### Mean nearest-neighbour distance, formation energy and density across crystals of space group Pmn2_1

We run PBE calculations in VASP 6.6.1 on 11 crystals of space group Pmn2_1 and collect their mean nearest-neighbour distance, formation energy and density in the table below. The formula alone fixes the mean atomic mass, so that column needs no calculation.

\begin{tabular}{lrrrr}
\hline
crystal & mean nearest-neighbour distance (Å) & formation energy (eV/atom) & density (g/cm³) & mean atomic mass (u) \\
\hline
CuSO4 & 1.58 & -1.006 & 3.35 & 27 \\
CoNiB2 & 1.96 & -0.325 & 7.29 & 35 \\
TiVCo2Si2 & 2.36 & -0.703 & 6.03 & 45 \\
CoPdB2 & 1.98 & -0.176 & 8.42 & 47 \\
Sc2ZrPbO6 & 2.13 & -2.963 & 6.27 & 48 \\
Sc2HfPbO6 & 2.13 & -2.987 & 7.44 & 57 \\
Ti2Pd2SiGe & 2.52 & -0.776 & 7.37 & 68 \\
In2PN & 2.29 & 0.058 & 5.52 & 69 \\
CoPtB2 & 1.96 & -0.171 & 11.88 & 69 \\
In2PCl & 2.61 & -0.401 & 4.71 & 74 \\
ZrTaSiGe & 2.66 & -0.352 & 8.78 & 93 \\
\hline
\end{tabular}

Of all these crystals, CuSO4 shows the smallest mean nearest-neighbour distance at 1.58 Å, while ZrTaSiGe reaches 2.66 Å, the largest mean nearest-neighbour distance here. Mean nearest-neighbour distance and mean atomic mass tend to move together here: a larger mean nearest-neighbour distance usually comes with a higher mean atomic mass.

One exception shows up with TiVCo2Si2 and CoPtB2: TiVCo2Si2 has the larger mean nearest-neighbour distance (2.36 Å against 1.96 Å), and still its mean atomic mass is lower, 45 u against 69 u. CoNiB2 1.96 Å, CoPdB2 1.98 Å, CoPtB2 1.96 Å: we swap one element down its group, but the mean nearest-neighbour distance doesn't move in one direction all the way.